### Formation energy, transverse speed of sound and Poisson's ratio of crystals of three elements

Calculation setup: PBEsol, code unnamed. The table gives formation energy, transverse speed of sound and Poisson's ratio for 12 crystals of three elements.

| crystal | structure | formation energy (eV/atom) | transverse speed of sound (km/s) | Poisson's ratio |
|---|---|---|---|---|
| CoSnPb | Ima2 | 0.0852 | 2.05 | 0.30 |
| HfZn3Ga3 | R-3m | −0.1924 | 2.53 | 0.26 |
| Ni3PtW | Cm | −0.2031 | 2.70 | 0.32 |
| SnPb3Te4 | C2/m | −0.3522 | 1.89 | 0.24 |
| Ti3Co4Rh | R-3m | −0.4120 | 2.70 | 0.37 |
| TlBiS2 | P6_3/mmc | −0.4342 | 1.69 | 0.30 |
| Nb2SbC | P6_3/mmc | −0.5030 | 3.08 | 0.31 |
| Pt4SiGe | P4/mmm | −0.5786 | 2.05 | 0.36 |
| Ta2Al3Pt | P6_3/mmc | −0.6226 | 3.15 | 0.25 |
| TaVN | P3m1 | −0.9642 | 3.48 | 0.28 |
| ScInS2 | P6_3/mmc | −1.3614 | 2.77 | 0.25 |
| ScGaO3 | R-3c | −2.6459 | 3.87 | 0.30 |

Of all entries, CoSnPb has the highest formation energy, at 0.0852 eV/atom. ScGaO3 has the lowest, at −2.6459 eV/atom. Transverse speed of sound and formation energy run against each other here: a higher transverse speed of sound mostly comes with a lower formation energy.

HfZn3Ga3 goes against this: its transverse speed of sound is higher than that of TlBiS2 (2.53 km/s against 1.69 km/s), yet its formation energy is higher (−0.1924 eV/atom against −0.4342 eV/atom). Another case of this kind concerns Ni3PtW and Pt4SiGe. Of the two, Ni3PtW has the higher transverse speed of sound, 2.70 km/s as opposed to 2.05 km/s, whereas its formation energy is higher: −0.2031 eV/atom against −0.5786 eV/atom for Pt4SiGe.